**Calculated band gap and mean nearest-neighbour distance of crystals that contain tellurium**

Calculations with r2SCAN+D3(BJ) in the unnamed plane-wave code give the band gap and mean nearest-neighbour distance for the 14 crystals that contain tellurium in the table below.

```json
[
  {"crystal": "Bi5SbTe7Se2 (P3m1)", "band gap (eV)": 0.23, "mean nearest-neighbour distance (Å)": 3.04},
  {"crystal": "ThTe2I2 (C2/m)", "band gap (eV)": 1.06, "mean nearest-neighbour distance (Å)": 2.99},
  {"crystal": "ZrTe2 (R-3m)", "band gap (eV)": 0.00, "mean nearest-neighbour distance (Å)": 2.90},
  {"crystal": "Zr3TiTe8 (R-3m)", "band gap (eV)": 0.00, "mean nearest-neighbour distance (Å)": 2.84},
  {"crystal": "Sb4TeSe5 (Cm)", "band gap (eV)": 0.29, "mean nearest-neighbour distance (Å)": 2.83},
  {"crystal": "PtTe2 (CdI2 type)", "band gap (eV)": 0.00, "mean nearest-neighbour distance (Å)": 2.70},
  {"crystal": "AlGa3Te10 (P1)", "band gap (eV)": 0.65, "mean nearest-neighbour distance (Å)": 2.66},
  {"crystal": "Mo2Te3Se (P3m1)", "band gap (eV)": 0.66, "mean nearest-neighbour distance (Å)": 2.66},
  {"crystal": "Zn5CdTe5S (P3m1)", "band gap (eV)": 0.75, "mean nearest-neighbour distance (Å)": 2.57},
  {"crystal": "Mo2TeSe3 (P3m1)", "band gap (eV)": 0.75, "mean nearest-neighbour distance (Å)": 2.56},
  {"crystal": "Ga4GeSb2Te (I-42m)", "band gap (eV)": 0.58, "mean nearest-neighbour distance (Å)": 2.52},
  {"crystal": "TiW3Te4S4 (Pm)", "band gap (eV)": 0.00, "mean nearest-neighbour distance (Å)": 2.52},
  {"crystal": "BeCu2GeTe4 (I-4)", "band gap (eV)": 0.20, "mean nearest-neighbour distance (Å)": 2.49},
  {"crystal": "TeO2 (Aea2)", "band gap (eV)": 0.00, "mean nearest-neighbour distance (Å)": 1.90}
]
```

We find no clear connection between the band gap and the mean nearest-neighbour distance of these crystals. It should be remembered that not all of these crystals are known to be makeable. Calculations of this kind cannot settle that, and some exist only on paper.